**Minimum optical phonon frequency, formation energy and elastic constant C33 of crystals that contain palladium**

Here are 13 crystals that contain palladium, each with its minimum optical phonon frequency, formation energy and elastic constant C33. The numbers come from calculations with MACE-MPA-0, run in MACE.

| crystal | min. optical phonon at Γ (cm⁻¹) | formation energy (eV/atom) | C33 (GPa) |
|---|---|---|---|
| AgAuPdBi (R-3m) | 28 | −0.07 | 108.83 |
| Mg2Pd (P6_222) | 43 | −0.52 | 120.61 |
| ScPdSi (P-62m) | 98 | −0.98 | 176.24 |
| Cu3Pd3Sn2 (R-3m) | 58 | −0.27 | 207.79 |
| TiCo2PdSi8 (P4/mmm) | 88 | −0.34 | 211.12 |
| Ni3PdSi8 (P4/mmm) | 27 | −0.30 | 213.52 |
| FePd6Pt (P4/mmm) | 95 | −0.08 | 229.56 |
| Ti4Pd3Ir (P4/mmm) | −88 | −0.59 | 247.87 |
| Ni2PdPt (P4/mmm) | 95 | −0.03 | 258.07 |
| Co3Pd3PtW (P-4m2) | 81 | 0.01 | 309.18 |
| Ni2Pd2Pt3 (R3m) | 36 | 0.02 | 317.74 |
| Ni2Pd (CdI2 type) | 97 | 0.08 | 330.16 |
| Ni4Pd (R-3m) | 76 | 0.07 | 354.86 |

The elastic constant C33 is highest for Ni4Pd (354.86 GPa) and lowest for AgAuPdBi (108.83 GPa). Crystals with a higher formation energy tend to have a higher elastic constant C33 as well. The tendency does not hold for AgAuPdBi and Ti4Pd3Ir. Of the two, AgAuPdBi has the higher formation energy, at −0.07 eV/atom compared with −0.59 eV/atom. But its elastic constant C33 of 108.83 GPa is lower than the 247.87 GPa of Ti4Pd3Ir. Split the table in two. The 5 crystals that contain nickel average 294.87 GPa in elastic constant C33, and the remaining ones average 201.40 GPa.

Some frequencies in the table carry a minus sign. This is the usual way to write an imaginary frequency, and it shows that the structure is not stable as given.